Table of minimum direct gaps, calculated with LDA (VWN) in FLEUR, covering 9 crystals of three elements. Geometries: taken from a prior relaxation with PBE+D3(BJ). Mean atomic mass comes straight from the formula, not from the calculations.

\begin{tabular}{lrrr}
\hline
crystal & structure & mean atomic mass (u) & minimum direct gap (eV) \\
\hline
HgPbI4 & P3m1 & 152.6 & 1.4 \\
Bi2Te2O & P4/nmm & 137.8 & 0.7 \\
Bi2Se2O & P4/nmm & 118.4 & 0.7 \\
GaInSe2 & P-6m2 & 85.6 & 0.3 \\
Mo2Se3S & P-6m2 & 76.8 & 0.9 \\
MgPbO2 & P4mm & 65.9 & 2.3 \\
TiBrN & Pmmn & 47.3 & 0.5 \\
B2PN & P-6m2 & 16.7 & 0.4 \\
AlBN2 & P-6m2 & 16.5 & 2.3 \\
\hline
\end{tabular}

Sorting by minimum direct gap does not put the mean atomic mass in any recognisable order.